## Lattice parameter a and minimum optical phonon frequency for a set of crystals of space group Pmm2 that contain tellurium

This table lists the lattice parameter a and minimum optical phonon frequency of 10 crystals of space group Pmm2 that contain tellurium. All values were calculated with PBE in VASP.

```
crystal,a (Å),min. optical phonon at Γ (cm⁻¹)
BaTiTe2H2,3.845,48
ScCuTeO,3.957,49
BeCdTeSe,4.074,66
Zn2Cd2TeSe3,4.270,38
Mg2Zn2Te3Se,4.385,48
MgZn3Te4,4.422,46
MgHgTeSe,4.520,27
CdPbTeSe,4.573,30
SnPbTe2,4.583,-26
HgPbTeSe,4.636,14
```

Of the crystals listed, BeCdTeSe has the highest minimum optical phonon frequency (66 cm⁻¹) and SnPbTe2 the lowest (-26 cm⁻¹). As a rule, the minimum optical phonon frequency is lower where the lattice parameter a is larger. This is a tendency, not a strict law.

BeCdTeSe and BaTiTe2H2 go against this tendency. BeCdTeSe has the larger lattice parameter a of the two (4.074 Å against 3.845 Å), yet its minimum optical phonon frequency (66 cm⁻¹) is higher than that of BaTiTe2H2 (48 cm⁻¹). Compare CdPbTeSe and SnPbTe2. Their lattice parameters a, 4.573 Å and 4.583 Å, are close, while their minimum optical phonon frequencies are not: 30 cm⁻¹ for CdPbTeSe, -26 cm⁻¹ for SnPbTe2. In the phonon table, a negative frequency stands for an imaginary one. If you see such a value, the structure is not stable in the form given here.